### Maximum zone-centre phonon frequency without LO shift, density, transverse speed of sound and shear modulus of crystals of space group Cmmm

This table gives calculated maximum zone-centre phonon frequency without LO shift, density, transverse speed of sound and shear modulus of 12 crystals of space group Cmmm. The calculations were done with SevenNet-l3i5 in SevenNet 0.13.0.

| crystal | max. phonon at Γ, no LO shift (cm⁻¹) | density (g/cm³) | transverse speed of sound (km/s) | shear modulus (GPa) |
|---|---|---|---|---|
| ZrTi2C | 678 | 5.20 | 2.33 | 28.3 |
| Al8Ni5Cu2Ir | 364 | 6.84 | 2.16 | 31.8 |
| TiMnGa2 | 274 | 6.98 | 2.41 | 40.4 |
| Al2Mo | 366 | 5.44 | 2.81 | 42.9 |
| BaSr2Ru3O9 | 564 | 6.51 | 3.08 | 61.6 |
| CoCu | 274 | 8.96 | 2.68 | 64.3 |
| AlRe2B2 | 587 | 12.56 | 2.42 | 73.5 |
| VMnO4 | 667 | 4.68 | 4.05 | 76.9 |
| Y3TaO7 | 725 | 6.11 | 3.70 | 83.7 |
| Hf2AlB2 | 884 | 10.12 | 3.00 | 91.3 |
| ZrGeO4 | 740 | 5.46 | 4.25 | 98.5 |
| Sc2AlInN4 | 631 | 5.36 | 4.68 | 117.4 |

No crystal in the table exceeds the transverse speed of sound of Sc2AlInN4, 4.68 km/s, and none falls below that of Al8Ni5Cu2Ir, 2.16 km/s. Transverse speed of sound and shear modulus mostly change together, with higher transverse speeds of sound going along with higher shear moduli. Compare Al2Mo and AlRe2B2. With 2.81 km/s, the transverse speed of sound of Al2Mo is higher than the 2.42 km/s of AlRe2B2, yet its shear modulus, 42.9 GPa, is lower than 73.5 GPa. The mean transverse speed of sound is 3.77 km/s among the 4 crystals that contain oxygen and 2.81 km/s among the others.